Results for crystals of space group Imm2: volume per atom and density of states near the Fermi level

The table below gives the volume per atom and density of states near the Fermi level of 8 crystals of space group Imm2, as calculated with HSE06 in the unnamed plane-wave code.

```
crystal,volume per atom (Å³),DOS within 0.2 eV of the Fermi level (states/eV per atom)
Ge5C,18.67,0.021
ZrAu7Pt,17.67,0.341
Ti2NbMoN2,12.43,0.419
Ti2VMoN2,11.67,0.438
HfTaWC3,11.11,0.276
ZrTiNbN3,10.61,0.286
ZrTiMoN3,10.33,0.233
ZrTiVN3,9.97,0.383
```

The density of states near the Fermi level ranges from 0.021 states/eV per atom for Ge5C to 0.438 states/eV per atom for Ti2VMoN2. No clear relation between the volume per atom and the density of states near the Fermi level can be seen in this table.